Crystals of three elements, refractive index at 589 nm, median optical transition energy and onset of strong absorption

The table below lists refractive index at 589 nm, median optical transition energy and onset of strong absorption for 16 crystals of three elements, all calculated with r2SCAN (shifted to the G0W0@r2SCAN gap) in VASP.

```
crystal	refractive index at 589 nm	median optical transition energy (eV)	onset of absorption above 10 per μm (eV)
KCdF3 (cubic perovskite)	1.4	17.530	8.4
RbCdF3 (cubic perovskite)	1.4	17.986	8.3
CsCdF3 (cubic perovskite)	1.5	16.337	8.2
NbTlF8 (Amm2)	1.6	12.222	6.2
VTlF8 (Amm2)	1.7	9.274	5.7
Li3TaO4 (I-43m)	1.9	12.068	7.5
CaWO4 (I4_1/a)	2.0	10.909	6.7
Li3BiO4 (I-43m)	2.0	9.591	3.7
PbTiO3 (cubic perovskite)	2.6	7.111	4.2
Mn3WO6 (R-3)	2.6	7.000	2.5
W3MoO12 (I4mm)	3.0	5.368	2.3
MgGeP2 (I-42d)	3.2	5.237	3.0
CuBSe2 (I-42d)	3.2	5.495	3.1
MgSiAs2 (I-42d)	3.3	4.930	3.0
BeGeP2 (I-42d)	3.3	5.498	3.3
CaWSe4 (I4_1/a)	3.6	4.324	2.2
```

Roughly speaking, median optical transition energy follows onset of strong absorption: a higher onset of strong absorption mostly goes with a higher median optical transition energy. Not every pair follows it. For CuBSe2 the onset of strong absorption is 3.1 eV and for Mn3WO6 it is 2.5 eV, but the median optical transition energy of CuBSe2 (5.495 eV) is lower than that of Mn3WO6 (7.000 eV).

If we group the 3 crystals that contain cadmium on their own, their onset of strong absorption averages 8.3 eV. The others average 4.1 eV. Of all crystals in the table, KCdF3 has the highest onset of strong absorption (8.4 eV) and CaWSe4 the lowest onset of strong absorption (2.2 eV).